The band gap, surface energy, ionisation energy and electron affinity in this table rest on calculations with r2SCAN in VASP 6.6.1 and cover 7 films with (110) faces.

```
crystal        crystal structure    film  band gap (eV)  surface energy (J/m²)  ionisation energy (eV)  electron affinity (eV)
Ge3C2(110)                  Imm2  11.4 Å            0.3                   1.71                    4.77                     4.5
AlPO4(110)                C222_1   5.1 Å            6.6                   0.69                    8.81                     2.2
K2NaAlF6(110)              Fm-3m  11.5 Å            6.4                   0.60                    7.87                     1.4
NbBiO4(110)               Cmc2_1  11.3 Å            3.0                   0.54                    6.71                     3.7
AgInTe2(110)               I-42d   4.5 Å            2.0                   0.26                    5.66                     3.7
Pb2TeSe(110)                P4mm   6.3 Å            1.4                   0.15                    4.61                     3.3
HgTe(110)            zinc blende   9.2 Å            1.0                   0.14                    5.14                     4.2
```

In most pairs of crystals, the one with the larger electron affinity has the smaller band gap. One exception involves NbBiO4(110) and Pb2TeSe(110). The electron affinity of NbBiO4(110) (3.7 eV) exceeds that of Pb2TeSe(110) (3.3 eV), while its band gap (3.0 eV) is larger than that of Pb2TeSe(110) (1.4 eV). Ge3C2(110) shows the largest electron affinity in the table, at 4.5 eV, while K2NaAlF6(110) shows the smallest electron affinity, at 1.4 eV.